PBEsol calculations in the unnamed plane-wave code supplied the effective hole mass, elastic constant C44 and elastic constant C13 of the 9 crystals that contain yttrium in the following table.

| crystal | hole mass (mₑ) | C44 (GPa) | C13 (GPa) |
|---|---|---|---|
| Y2ScInN4 (R3m) | 0.425 | 95.4 | 95.2 |
| Y4InN5 (R-3m) | 0.446 | 95.9 | 90.6 |
| YInCO (P6_3mc) | 0.505 | 54.1 | 83.8 |
| YScGaN3 (P3m1) | 0.615 | 80.0 | 100.2 |
| Y3ScGa4In4N12 (P3m1) | 0.696 | 77.3 | 97.6 |
| YBi2ClO4 (P4/mmm) | 0.916 | 22.5 | 32.0 |
| YCuTe2 (I-42d) | 1.477 | 5.9 | 44.9 |
| YInO3 (R3c) | 2.042 | 57.7 | 102.0 |
| Y2GaN3 (P3m1) | 2.374 | 48.2 | 107.9 |

Y2GaN3 shows the largest effective hole mass in the table (2.374 mₑ), Y2ScInN4 the smallest (0.425 mₑ). The elastic constant C44 and the effective hole mass broadly run against each other: crystals whose elastic constant C44 is higher mostly have a smaller effective hole mass. Y3ScGa4In4N12 and YInCO do not fit the pattern. With 77.3 GPa, Y3ScGa4In4N12 has a higher elastic constant C44 than YInCO with 54.1 GPa, yet the effective hole mass of Y3ScGa4In4N12 (0.696 mₑ) is larger than that of YInCO (0.505 mₑ). Dividing the table by whether the crystals contain scandium gives a mean effective hole mass of 0.579 mₑ for the 3 that do and 1.293 mₑ for those that do not.